The table below gives the maximum atomic spin moment and maximum gap near the Fermi level of 10 point defects in crystals that contain oxygen, calculated with PBE in SIESTA.

```
crystal    crystal structure                        defect  max. spin moment of an atom (μB)  max. gap near the Fermi level (eV)
KNaSb2O6                  R3  Na vacancy, cell of 39 atoms                              0.07                                2.56
La3YO6                    Cm                       8.33% N                              0.70                                3.09
MnO2                  P4_2nm    Pb-doped, cell of 36 atoms                              2.57                                0.34
Li2TaNbO6                 R3    Zr-doped, cell of 40 atoms                              0.12                                3.36
Al2O3                   R-3c    Zr-doped, cell of 40 atoms                              0.68                                5.36
CdHClO                P6_3mc     N-doped, cell of 32 atoms                              0.56                                1.87
NaAlSi2O6               C2/c  Al vacancy, cell of 39 atoms                              0.56                                5.07
SiO2                      C2                      12.5% Al                              0.22                                5.58
ZrO2                  P2_1/c                      12.5% Nb                              0.67                                2.94
MgTiO3                   R-3    Sb-doped, cell of 40 atoms                              0.17                                1.90
```

In this table, the maximum gap near the Fermi level and the maximum atomic spin moment do not appear to be related in any clear way. In the table, Pb-doped MnO2 has the largest maximum atomic spin moment and the Na vacancy in KNaSb2O6 the smallest maximum atomic spin moment, with values of 2.57 μB and 0.07 μB respectively.